### Computed mean nearest-neighbour distance and density for crystals of space group P-6m2

The table lists the mean nearest-neighbour distance and density of 12 crystals of space group P-6m2, which we calculate with PBEsol in the unnamed code. The mean atomic mass is fixed by the formula and needs no calculation.

| crystal | mean nearest-neighbour distance (Å) | mean atomic mass (u) | density (g/cm³) |
|---|---|---|---|
| ZrHf3Nb4N8 | 2.2079 | 69 | 10.535 |
| In3Cu4Au | 2.6116 | 99 | 9.647 |
| Rb2VCS | 2.6160 | 53 | 3.797 |
| SrGaGe | 2.7627 | 77 | 5.273 |
| Ti3CrN4 | 2.0756 | 31 | 5.738 |
| Zn2PI | 2.6164 | 72 | 5.869 |
| Sc2GaN3 | 2.0786 | 34 | 4.484 |
| K3Au3Bi2 | 3.0000 | 141 | 8.102 |
| TaNb2N3 | 2.2129 | 68 | 10.624 |
| Hf2Ta3NbN6 | 2.1965 | 90 | 13.893 |
| GaAg6Sn | 2.8778 | 104 | 10.021 |
| CrMoP2 | 2.3526 | 52 | 6.678 |

- Of all crystals listed, K3Au3Bi2 shows the largest mean nearest-neighbour distance, at 3.0000 Å, while Ti3CrN4 shows the smallest, at 2.0756 Å.
- The data show a broad trend in which the mean atomic mass is higher where the mean nearest-neighbour distance is larger.
- The tendency does not hold for Rb2VCS and Hf2Ta3NbN6. With a mean nearest-neighbour distance of 2.6160 Å, Rb2VCS exceeds Hf2Ta3NbN6 (2.1965 Å) in this respect, but its mean atomic mass of 53 u is lower than that of Hf2Ta3NbN6, which is 90 u.
- In3Cu4Au and Rb2VCS have nearly the same mean nearest-neighbour distance (2.6116 Å and 2.6160 Å), but their mean atomic mass differs clearly (99 u against 53 u).